The table lists the electron affinity, minimum direct gap and ionisation energy of 15 films that contain lanthanum, calculated with PBEsol in VASP 6.6.1.

| crystal | crystal structure | film | electron affinity (eV) | minimum direct gap (eV) | ionisation energy (eV) |
|---|---|---|---|---|---|
| KLaHf2O6(100) | I-42m | 5.7 Å | 1.56 | 3.89 | 5.3 |
| KLaC2O6(100) | Pmn2_1 | 5.1 Å | 2.28 | 3.69 | 5.9 |
| LaScO3(10-10) | P6_3/mmc | 9.7 Å | 2.39 | 3.15 | 5.4 |
| LaY3O6(010) | Cm | 3.7 Å | 1.83 | 2.98 | 4.7 |
| LaCO(010) | C2/m | 5.9 Å | 1.63 | 2.74 | 4.3 |
| La2SeO2(11-20) | P-3m1 | 4.0 Å | 2.02 | 2.69 | 4.5 |
| LaAlH6(11-20) | R-3m | 12.9 Å | 3.18 | 2.61 | 5.3 |
| KLaTi2O6(100) | I-42m | 8.2 Å | 3.84 | 2.31 | 6.1 |
| SrLaGaO4(100) | I4mm | 5.8 Å | 2.08 | 2.28 | 4.3 |
| Ba2LaNbO6(010) | C2/m | 9.1 Å | 2.92 | 2.12 | 5.0 |
| La2YCu3O6(110) | C2/m | 3.6 Å | 2.23 | 1.94 | 4.0 |
| NaLaS2(110) | I4_1/amd | 6.1 Å | 2.45 | 1.90 | 4.4 |
| NaLaTe2(10-10) | R-3m | 7.9 Å | 3.70 | 1.60 | 5.3 |
| La2BiN(100) | P4/nmm | 4.8 Å | 2.43 | 0.65 | 3.1 |
| LaB6(111) | Pm-3m | 4.8 Å | 3.95 | 0.30 | 4.1 |

The electron affinity ranges from 1.56 eV for KLaHf2O6(100) to 3.95 eV for LaB6(111). The electron affinity tends to fall as the minimum direct gap rises across the table. An exception appears when KLaTi2O6(100) is compared with La2BiN(100). With a minimum direct gap of 2.31 eV against 0.65 eV, KLaTi2O6(100) has the larger minimum direct gap, while its electron affinity (3.84 eV) is larger than that of La2BiN(100) (2.43 eV). Another exception concerns LaAlH6(11-20) and La2YCu3O6(110). The minimum direct gap of LaAlH6(11-20) is larger (2.61 eV against 1.94 eV), but its electron affinity is larger (3.18 eV against 2.23 eV for La2YCu3O6(110)). The 10 crystals that contain oxygen have a mean electron affinity of 2.28 eV. The others have a mean electron affinity of 3.14 eV.